Below are calculated values of the work function and density of states near the Fermi level for 19 films that contain sulfur, obtained with LDA in VASP. Each structure was first relaxed with PBEsol, and these calculations started from the result.

```
crystal,crystal structure,film,work function (eV),DOS within 0.2 eV of the Fermi level (states/eV per atom)
NbVS4(010),Cmmm,16.6 Å,5.62,0.62
Ir3Ru3S2O10(010),–,"10 Å, S at the surface",5.55,0.58
Ni3Te2S(10-10),–,"10 Å, S at the surface",5.55,0.65
Co3Se3S(001),–,"11 Å, S at the surface",5.52,0.93
NbPS(001),Immm,11.9 Å,5.28,0.33
NiS2(001),Pa-3,11.0 Å,5.21,0.67
TlNi2S2(101),–,"7 Å, S at the surface",5.07,0.96
CoSbS(100),Pmn2_1,9.0 Å,5.05,0.70
NbS2(001),rutile,8.2 Å,5.01,0.54
MoCS(010),Cmc2_1,10.1 Å,4.87,0.32
Sn4S5(001),I4/m,8.3 Å,4.83,0.47
RbFeS2(001),C2/c,7.2 Å,4.67,0.68
TlNi2TeS(101),–,"7 Å, Te at the surface",4.58,1.01
Hf2S(10-10),P6_3/mmc,11.6 Å,4.11,0.73
TiS(11-20),WC type,9.7 Å,3.91,0.95
LuZrS2(001),–,"11 Å, Zr at the surface",3.50,0.54
Ba2Ag2CS(11-20),P-6m2,6.4 Å,3.35,0.60
TiVS2(010),Pmc2_1,17.4 Å,3.18,0.66
LuS(001),–,"11 Å, Lu at the surface",2.82,0.50
```

NbVS4(010) stands out with the largest work function, 5.62 eV, whereas the smallest value, 2.82 eV, is found for LuS(001). Across this set, knowing the density of states near the Fermi level of a crystal says little about its work function. Although the density of states near the Fermi level is almost identical for TlNi2S2(101) (0.96 states/eV per atom) and TiS(11-20) (0.95 states/eV per atom), the work function is 5.07 eV for the former and 3.91 eV for the latter. Taken as a group, the 3 crystals that contain niobium average 5.30 eV in work function, against 4.49 eV for all other entries.